# Crystals of space group C2/m that contain nitrogen compared by band gap, effective hole mass and effective electron mass

The table below lists the band gap, effective hole mass and effective electron mass of 6 crystals of space group C2/m that contain nitrogen, all calculated with PBEsol in ABINIT.

| crystal | band gap (eV) | hole mass (mₑ) | electron mass (mₑ) |
|---|---|---|---|
| Sc4GaN5 | 0.36 | 0.432 | 0.3 |
| ScGaIn4N6 | 0.48 | 0.559 | 0.1 |
| YSc2InN4 | 0.87 | 0.540 | 0.4 |
| YAlInN3 | 1.59 | 0.629 | 0.2 |
| Al3InN4 | 1.86 | 0.474 | 0.3 |
| GaAl3N4 | 2.74 | 0.512 | 0.3 |

Of all the crystals in the table, GaAl3N4 has the largest band gap at 2.74 eV, while Sc4GaN5 has the smallest band gap at 0.36 eV. The band gap does not follow the effective electron mass in any obvious way across this set of crystals.